Calculations with PBE in Quantum ESPRESSO provide the maximum atomic spin moments of 6 crystals of space group Cmc2_1, which are given in the table below. The column with the mean atomic mass requires no calculation, since it is determined by the formula alone.

| crystal | max. spin moment of an atom (μB) | mean atomic mass (u) |
|---|---|---|
| CaFeSO | 2.708 | 36 |
| CoO | 2.040 | 37 |
| BaMnF4 | 4.148 | 45 |
| BaNiF4 | 1.657 | 45 |
| BaCuF4 | 0.728 | 46 |
| TiTaO4 | 0.658 | 49 |

BaMnF4 shows the largest maximum atomic spin moment in the table (4.148 μB), while the smallest belongs to TiTaO4 (0.658 μB). The mean atomic mass and the maximum atomic spin moment tend to move in opposite directions: where the mean atomic mass is higher, the maximum atomic spin moment is usually smaller. An exception is BaMnF4. Its mean atomic mass of 45 u exceeds the 37 u of CoO, but its maximum atomic spin moment, 4.148 μB, is larger than that of CoO, 2.040 μB.